## Crystals of space group I4_1/amd: lattice parameter c and mean nearest-neighbour distance

We calculated the lattice parameter c and mean nearest-neighbour distance for 6 crystals of space group I4_1/amd with PBEsol+U in SIESTA, and the results are listed below. The mean atomic mass only depends on which atoms are in the formula, so it is not part of the calculated results.

| crystal | mean atomic mass (u) | c (Å) | mean nearest-neighbour distance (Å) |
|---|---|---|---|
| Cu2PbO2 | 73 | 10.08 | 1.982 |
| BaCu2O2 | 59 | 10.08 | 1.997 |
| SrCu2O2 | 49 | 9.86 | 1.968 |
| ZrO2 | 41 | 10.67 | 2.069 |
| CaCu2O2 | 40 | 9.59 | 1.940 |
| TiO2 | 27 | 9.58 | 1.951 |

Crystals with a larger mean nearest-neighbour distance mostly have a larger lattice parameter c as well. Here is one case that does not fit: the mean nearest-neighbour distance is 1.951 Å for TiO2 and 1.940 Å for CaCu2O2, while the lattice parameter c is 9.58 Å for TiO2 and 9.59 Å for CaCu2O2, so TiO2 has the smaller lattice parameter c of the two. For CaCu2O2 9.59 Å, SrCu2O2 9.86 Å, BaCu2O2 10.08 Å, where one element moves down its group and the rest stays the same, the lattice parameter c grows from each crystal to the next.